We calculated the elastic constant C44 and volume per atom of 12 crystals of two elements with PET-OMat-S. The calculations were run in UPET. The results are in the table.

```
crystal   structure  C44 (GPa)  volume per atom (Å³)
Ag2Cl     CdI2 type       8.77                 20.04
OsSi          P2_13     139.55                 13.78
MnW          P4/mmm      97.31                 13.50
HfCu      CsCl type      46.49                 16.91
Hf4Tl3       P6/mmm      57.84                 22.79
TiPt3    Cu3Au type     131.12                 15.35
Co2Ni        I4/mmm     139.20                 10.81
ThAs2        P4/nmm      24.34                 24.27
IrSi          P2_13      86.50                 13.62
PtP2           Pa-3      99.07                 15.81
ScSe      rock salt      14.46                 20.59
Cr2Al        I4/mmm      95.59                 12.86
```

- OsSi has the highest elastic constant C44 in the table, at 139.55 GPa. Ag2Cl has the lowest elastic constant C44, at 8.77 GPa.
- The elastic constant C44 and the volume per atom tend to move in opposite directions. A crystal with a higher elastic constant C44 usually has a smaller volume per atom.
- OsSi and Cr2Al go against this trend. The elastic constant C44 of OsSi is higher (139.55 GPa against 95.59 GPa). But its volume per atom is larger (13.78 Å³ against 12.86 Å³).
- PtP2 and IrSi are also an exception. PtP2 has the higher elastic constant C44 (99.07 GPa against 86.50 GPa), but its volume per atom is larger (15.81 Å³ against 13.62 Å³).